The following table gives calculated values for 19 crystals of three elements: the band gap and reflectance at 589 nm, obtained with HSE06 in VASP 6.6.1. Note on the mass column: these values follow from the formulas and are not calculated results.

```
crystal	band gap (eV)	mean atomic mass (u)	reflectance at 589 nm (%)
Ge3PbTe4 (R3m)	0.867	116.94	52.7
VCuO3 (R-3)	1.693	32.50	39.3
CuBSe2 (I-42d)	2.413	58.07	23.1
ScCuS2 (I-42d)	2.268	43.16	20.2
Ga3InS6 (P1)	2.948	51.63	16.8
ScB3N4 (P-43m)	4.236	16.68	15.8
ScGa3N4 (P-43m)	3.695	38.77	15.6
Ba3PbO4 (Amm2)	2.726	85.40	13.3
LaYO3 (cubic perovskite)	3.466	55.16	13.1
KTaO3 (cubic perovskite)	3.507	53.61	13.0
LaInO3 (cubic perovskite)	3.245	60.35	12.2
Si5SnN8 (Pm)	4.646	26.51	11.0
Mg4SeO3 (Pm-3m)	4.674	28.02	9.9
Mg5CdO6 (P-6m2)	3.269	27.49	6.5
CaHF (P4_222)	4.640	20.03	5.8
NbTlF8 (Amm2)	3.338	44.93	5.4
CaHF (half-Heusler)	6.184	20.03	5.3
CsCdF3 (cubic perovskite)	5.331	60.46	4.2
KCdF3 (cubic perovskite)	5.073	41.70	2.9
```

The reflectance at 589 nm mostly runs against the band gap: crystals with a larger band gap generally show a lower reflectance at 589 nm. Compare ScB3N4 with LaInO3: the band gap is larger for ScB3N4 (4.236 eV) than for LaInO3 (3.245 eV), while the reflectance at 589 nm of ScB3N4 (15.8 %) is higher than that of LaInO3 (12.2 %). This is an exception to the tendency.